# Density and mean nearest-neighbour distance of crystals of two elements

For 9 crystals of two elements I ran AM05 calculations in SIESTA 5.4.2 to get the density and mean nearest-neighbour distance. The values are in the table. Mean atomic masses follow from the formulas alone.

\begin{tabular}{lrrrr}
\hline
crystal & structure & density (g/cm³) & mean atomic mass (u) & mean nearest-neighbour distance (Å) \\
\hline
CuRh & P4/mmm & 11.040 & 83.23 & 2.5975 \\
LiAg7 & Fm-3m & 9.555 & 95.25 & 2.8607 \\
LaCu5 & P6/mmm & 8.432 & 76.11 & 2.5657 \\
NbAs2 & Pa-3 & 6.419 & 80.92 & 2.5876 \\
Li2Ge5 & P4/mbm & 5.333 & 53.86 & 2.7352 \\
SiGe & P1 & 4.320 & 50.36 & 2.3974 \\
Si3Ge5 & Cm & 4.216 & 55.93 & 2.4022 \\
Si3N4 & I-43d & 3.439 & 20.04 & 1.7521 \\
NaO & P4\_2/mmc & 1.935 & 19.49 & 2.1455 \\
\hline
\end{tabular}

As a rough rule, a larger mean nearest-neighbour distance comes with a higher mean atomic mass in these crystals. One exception is Li2Ge5: its mean nearest-neighbour distance is larger than that of LaCu5 (2.7352 Å against 2.5657 Å), yet its mean atomic mass is lower (53.86 u against 76.11 u). Of all rows, LiAg7 shows the largest mean nearest-neighbour distance, at 2.8607 Å. The smallest mean nearest-neighbour distance belongs to Si3N4, at 1.7521 Å.